Crystals that contain potassium compared by band gaps

Here we turn to 14 crystals that contain potassium. Their band gaps, as calculated with PW91 in FLEUR, are listed in the table that follows. All crystal structures had first been relaxed with PBEsol, and the calculations were then carried out on those structures. Unlike the other columns, the mean atomic mass is not calculated but simply read off from the formula. Calculations with PW91 usually underestimate band gaps compared with measurement. Whether all of these crystals can be made is not something calculations of this kind reveal, and some exist only on paper.

```
crystal          structure  mean atomic mass (u)  band gap (eV)
K4PBr                 R-3m                  44.5           0.00
KIn3                 Fm-3m                  95.9           0.00
KGaIn2               F-43m                  84.6           0.00
KGa3                 Fm-3m                  62.1           0.00
K4HgP2                R-3m                  59.8           1.06
K2Sn2O3               R-3m                  51.9           1.08
KScSn2O6            P4/mmm                  41.7           1.55
KNbO3                 Amm2                  36.0           1.99
KLaTi2O6             I-42m                  37.0           2.01
KScTi2O6             I-42m                  27.6           2.07
KNaTa2O6            P4/mmm                  52.0           2.31
K4ICl3               Pm-3m                  48.7           4.69
K2GeF6               P-3m1                  29.4           6.17
KMgF3     cubic perovskite                  24.1           7.36
```

The table suggests that the mean atomic mass generally runs against the band gap: crystals whose band gap is larger mostly have a mean atomic mass that is lower. KNaTa2O6 is one case that doesn't fit. Its band gap of 2.31 eV is larger than the 1.55 eV of KScSn2O6. Its mean atomic mass of 52.0 u is higher than the 41.7 u of KScSn2O6.